The c-axis phonon-limited resistivity at 300 K, elastic constant C44 and elastic constant C12 of crystals of space group P-6m2

The table below lists the c-axis phonon-limited resistivity at 300 K, elastic constant C44 and elastic constant C12 of 9 crystals of space group P-6m2, all of which I calculated with PBEsol in the unnamed code.

<table>
<tr><th>crystal</th><th>c-axis phonon-limited resistivity at 300 K (μΩ cm)</th><th>C44 (GPa)</th><th>C12 (GPa)</th></tr>
<tr><td>Nb4VC2N3</td><td>361.11</td><td>143.1</td><td>207.40</td></tr>
<tr><td>V2W3C5</td><td>154.96</td><td>203.6</td><td>227.32</td></tr>
<tr><td>Nb4WC2N3</td><td>63.32</td><td>215.6</td><td>245.51</td></tr>
<tr><td>Ti4InGeC2</td><td>36.20</td><td>110.3</td><td>81.52</td></tr>
<tr><td>HfTaAlC</td><td>33.61</td><td>133.9</td><td>95.12</td></tr>
<tr><td>InPd2Sb</td><td>29.46</td><td>63.3</td><td>117.99</td></tr>
<tr><td>CuRh3</td><td>16.10</td><td>73.9</td><td>174.57</td></tr>
<tr><td>TiCo6Mo</td><td>11.40</td><td>124.7</td><td>185.54</td></tr>
<tr><td>Zn3Pt</td><td>7.57</td><td>45.4</td><td>94.56</td></tr>
</table>

Of all the crystals in the table, Nb4VC2N3 has the highest c-axis phonon-limited resistivity at 300 K (361.11 μΩ cm) and Zn3Pt the lowest (7.57 μΩ cm). There is a rough trend in the table. The crystals with a higher elastic constant C44 usually also have a higher c-axis phonon-limited resistivity at 300 K. For Nb4WC2N3 and Nb4VC2N3, the relation is reversed. The elastic constant C44 of Nb4WC2N3 is higher (215.6 GPa against 143.1 GPa), but its c-axis phonon-limited resistivity at 300 K is lower (63.32 μΩ cm against 361.11 μΩ cm). The mean c-axis phonon-limited resistivity at 300 K is 129.84 μΩ cm among the 5 crystals that contain carbon and 16.13 μΩ cm among those that do not.